**Point defects in crystals that contain aluminium: maximum gap near the Fermi level, substitution energy and change in volume per atom**

I calculated the maximum gap near the Fermi level, substitution energy and change in volume per atom for 11 point defects in crystals that contain aluminium with HSE06, using the unnamed code, and put the results in the table below.

```
crystal     crystal structure                      defect  max. gap near the Fermi level (eV)  substitution energy (eV)  change in volume (%)
Al6C3N2                  R-3m  Ga-doped, cell of 44 atoms                                0.33                      1.29                  0.34
Al4C3                    R-3m  Sb-doped, cell of 63 atoms                                1.38                      6.43                  3.92
ZnAlNO                 Pca2_1   C-doped, cell of 32 atoms                                1.71                      4.70                  1.14
ZnAl2O4                spinel  As-doped, cell of 28 atoms                                1.84                      5.38                  3.44
AlAgTe2                 I-42d  Hg-doped, cell of 32 atoms                                1.88                      1.86                  0.98
Al2CuAgTe4                I-4   S-doped, cell of 32 atoms                                2.07                     -0.54                 -2.23
AlAgO2               P6_3/mmc  Tl-doped, cell of 32 atoms                                2.46                      8.37                  5.61
Al2O3                    R-3c  Ru-doped, cell of 70 atoms                                2.62                      6.42                  1.06
Sr3Al2O6               I4/mmm   S-doped, cell of 44 atoms                                2.89                      4.51                  3.83
MgAl2O4                  Cmcm  Co-doped, cell of 70 atoms                                3.21                      4.79                  0.51
AlN                  wurtzite  Br-doped, cell of 72 atoms                                4.98                      9.98                  2.84
```

Of all the crystals listed, Tl-doped AlAgO2 has the largest change in volume per atom and S-doped Al2CuAgTe4 the smallest change in volume per atom: 5.61 % and -2.23 %, respectively. Going up in change in volume per atom, the substitution energy mostly goes up as well: a larger change in volume per atom tends to come with a higher substitution energy.

S-doped Sr3Al2O6 and Ru-doped Al2O3 go against it. The change in volume per atom of S-doped Sr3Al2O6 is larger than that of Ru-doped Al2O3 (3.83 % and 1.06 %), but the substitution energy of S-doped Sr3Al2O6 is lower: 4.51 eV compared with 6.42 eV. The same thing happens with Sb-doped Al4C3 and Br-doped AlN. The change in volume per atom of Sb-doped Al4C3 is larger than that of Br-doped AlN (3.92 % vs. 2.84 %), yet its substitution energy is lower (6.43 eV vs. 9.98 eV).